Calculated densities of states near the Fermi level are given here for 8 crystals of two elements. The method is AM05, and the program is VASP 6.6.1. The crystal structures had been relaxed beforehand with LDA. No calculation enters the mean atomic mass. It is fixed by the composition.

| crystal | structure | DOS within 0.2 eV of the Fermi level (states/eV per atom) | mean atomic mass (u) |
|---|---|---|---|
| Al5Co2 | C2/m | 0.41 | 36.11 |
| PdSb | NiAs type | 0.43 | 114.09 |
| Au3Sn | P-6m2 | 0.32 | 177.41 |
| Li2Cl3 | R-3c | 1.02 | 24.05 |
| Hf4Nb | P-3m1 | 0.89 | 161.37 |
| Pt5Mo | Cm | 0.98 | 178.56 |
| Au2Cl3 | R-3c | 0.86 | 100.06 |
| TiAl2 | Cmmm | 0.43 | 33.94 |

Of the crystals in the table, Li2Cl3 has the highest density of states near the Fermi level, at 1.02 states/eV per atom. The lowest density of states near the Fermi level belongs to Au3Sn, at 0.32 states/eV per atom. Across this table, knowing the density of states near the Fermi level of a crystal says little about its mean atomic mass.